# Films with (10-10) faces: surface energy, work function and density of states near the Fermi level

Listed here are 9 films with (10-10) faces with their surface energy, work function and density of states near the Fermi level, calculated at the r2SCAN level using VASP 6.6.1.

\begin{tabular}{lrrrrr}
\hline
crystal & crystal structure & film & surface energy (J/m²) & work function (eV) & DOS within 0.2 eV of the Fermi level (states/eV per atom) \\
\hline
YGaPt(10-10) & P-62m & 6.3 Å & 1.568 & 3.068 & 0.7 \\
ThRh2(10-10) & P6\_3/mmc & 12.1 Å & 1.619 & 3.310 & 0.6 \\
Sc2Al(10-10) & P6\_3/mmc & 8.4 Å & 1.517 & 3.709 & 0.7 \\
MgZn2(10-10) & P6\_3/mmc & 13.4 Å & 0.886 & 3.980 & 0.3 \\
Cr2N(10-10) & P-31m & 4.1 Å & 2.619 & 4.181 & 1.2 \\
CoCuSn2(10-10) & P-3m1 & 13.8 Å & 1.164 & 4.366 & 0.6 \\
Ta2NbP3(10-10) & P-62m & 4.9 Å & 2.466 & 4.398 & 0.8 \\
PtSn(10-10) & NiAs type & 14.3 Å & 1.023 & 4.442 & 0.4 \\
NiCuSb2(10-10) & P-3m1 & 10.5 Å & 0.735 & 4.571 & 0.4 \\
\hline
\end{tabular}

A higher density of states near the Fermi level usually goes together with a higher surface energy in this table. Compared with ThRh2(10-10), Sc2Al(10-10) has a higher density of states near the Fermi level, 0.7 states/eV per atom against 0.6 states/eV per atom. Its surface energy, however, is lower: 1.517 J/m² for Sc2Al(10-10) and 1.619 J/m² for ThRh2(10-10). The density of states near the Fermi level is highest for Cr2N(10-10) and lowest for MgZn2(10-10), with values of 1.2 states/eV per atom and 0.3 states/eV per atom.